# A comparison of change in volume per atom, distance to the site's neighbours and maximum atomic spin moment in point defects in crystals that contain zinc

For each of 9 point defects in crystals that contain zinc, the change in volume per atom, distance to the site's neighbours and maximum atomic spin moment given in the table were obtained from r2SCAN calculations carried out with VASP.

<table>
<tr><th>crystal</th><th>crystal structure</th><th>defect</th><th>change in volume (%)</th><th>mean distance to neighbours (Å)</th><th>max. spin moment of an atom (μB)</th></tr>
<tr><td>ZnCdO2</td><td>P3m1</td><td>N-doped, cell of 32 atoms</td><td>-0.09</td><td>1.98</td><td>0.4</td></tr>
<tr><td>MgZnO2</td><td>Cm</td><td>25% Fe</td><td>0.52</td><td>1.99</td><td>3.6</td></tr>
<tr><td>Zn2SiO4</td><td>I-42d</td><td>In-doped, cell of 28 atoms</td><td>5.04</td><td>2.04</td><td>0.1</td></tr>
<tr><td>ZnSnO3</td><td>R3c</td><td>Ag-doped, cell of 40 atoms</td><td>1.39</td><td>2.18</td><td>0.4</td></tr>
<tr><td>Mg4ZnO5</td><td>R-3m</td><td>Ag-doped, cell of 40 atoms</td><td>1.69</td><td>2.25</td><td>0.4</td></tr>
<tr><td>Mg2Zn3O5</td><td>Cm</td><td>25% Au</td><td>3.17</td><td>2.27</td><td>0.4</td></tr>
<tr><td>Zn2CdO3</td><td>R3</td><td>P-doped, cell of 24 atoms</td><td>4.83</td><td>2.33</td><td>0.3</td></tr>
<tr><td>ZnSnP2</td><td>I-42d</td><td>V-doped, cell of 32 atoms</td><td>-1.47</td><td>2.34</td><td>1.1</td></tr>
<tr><td>ZnS</td><td>P6_3mc</td><td>Rh-doped, cell of 32 atoms</td><td>0.41</td><td>2.38</td><td>1.8</td></tr>
</table>

Crystals with a larger maximum atomic spin moment tend to have a smaller change in volume per atom, although the trend is not without exceptions. One departure from the trend concerns MgZnO2 with 25% Fe and N-doped ZnCdO2. With 3.6 μB against 0.4 μB, MgZnO2 with 25% Fe has the larger maximum atomic spin moment, but its change in volume per atom (0.52 %) is larger than that of N-doped ZnCdO2 (-0.09 %). MgZnO2 with 25% Fe shows the largest maximum atomic spin moment in the set, 3.6 μB, while the smallest maximum atomic spin moment, 0.1 μB, is found for In-doped Zn2SiO4.